**Table of densities of states near the Fermi level for crystals of space group I-4m2**

We calculated densities of states near the Fermi level for 6 crystals of space group I-4m2. The method was optB86b-vdW. The program was VASP. The results are listed below. The crystal structures were relaxed with PBE before these calculations. The mean atomic mass is derived from the formula, not from the calculations.

```
crystal,DOS within 0.2 eV of the Fermi level (states/eV per atom),mean atomic mass (u)
BaFeCoAs2,0.57,80.39
SiSn,0.42,73.40
InSi,0.49,71.45
NbWO4,0.25,56.79
SiGe,0.37,50.36
TiSi,0.40,37.98
```

The density of states near the Fermi level ranges from 0.25 states/eV per atom for NbWO4 to 0.57 states/eV per atom for BaFeCoAs2. The mean atomic masses mostly follow the densities of states near the Fermi level. A crystal with a higher density of states near the Fermi level usually has a higher mean atomic mass. TiSi and NbWO4 run against this tendency. The density of states near the Fermi level of TiSi is higher, at 0.40 states/eV per atom against 0.25 states/eV per atom. Yet its mean atomic mass is lower, at 37.98 u against 56.79 u.